Here 6 crystals that contain selenium are listed with mean nearest-neighbour distance, formation energy and maximum atomic spin moment. These values were calculated in the unnamed plane-wave code with PBEsol.

| crystal | structure | mean nearest-neighbour distance (Å) | formation energy (eV/atom) | max. spin moment of an atom (μB) |
|---|---|---|---|---|
| Co3Se4 | C2/m | 2.34 | -0.33 | 0.2 |
| TiFeCu2Se4 | I-42m | 2.38 | -0.37 | 2.9 |
| Ni3SeO6 | R3 | 1.91 | -0.67 | 1.5 |
| Cs2CoSe2 | Ibam | 2.85 | -0.72 | 2.1 |
| LiVSe2 | R-3m | 2.58 | -0.88 | 1.8 |
| CeYAg2Se4 | C2/m | 2.81 | -1.10 | 0.9 |

The mean nearest-neighbour distance is largest for Cs2CoSe2 (2.85 Å). It is smallest for Ni3SeO6 (1.91 Å). The table shows a tendency. As the formation energy grows, the mean nearest-neighbour distance mostly falls. One exception is Co3Se4. Its formation energy of -0.33 eV/atom exceeds the -0.67 eV/atom of Ni3SeO6. Its mean nearest-neighbour distance, 2.34 Å, is nevertheless larger than the 1.91 Å of Ni3SeO6.